For 8 point defects in crystals that contain germanium, the gap between filled and empty levels and outward shift of the neighbours were calculated with PBE using VASP 6.6.1 and are given below.

| crystal | crystal structure | defect | gap between filled and empty levels (eV) | mean outward shift of neighbours (Å) |
|---|---|---|---|---|
| Si3Ge2SnN8 | Pm | Si vacancy (site 1 of 3), cell of 27 atoms | 0.1 | -0.373 |
| Si14GeSn | Amm2 | Si vacancy (site 1 of 7), cell of 31 atoms | 0.0 | -0.349 |
| Si8GeSn | R3m | Si vacancy (site 8 of 8), cell of 29 atoms | 0.0 | -0.264 |
| GeSnO4 | Cmmm | O vacancy (next to 2 Ge and 1 Sn), cell of 23 atoms | 1.4 | -0.169 |
| SiGe3O8 | Immm | Si-on-Ge antisite (site 2 of 2), cell of 36 atoms | 1.9 | -0.074 |
| RuGe | P2_13 | Ru vacancy, cell of 31 atoms | 0.0 | -0.062 |
| Si4GeSnN8 | Pm | Si vacancy (site 4 of 4), cell of 27 atoms | 0.0 | 0.014 |
| Si2GeSn3N8 | Pm | Ge-on-Si antisite (site 2 of 2), cell of 28 atoms | 1.1 | 0.090 |

Knowing the outward shift of the neighbours of a crystal in this table says little about its gap between filled and empty levels.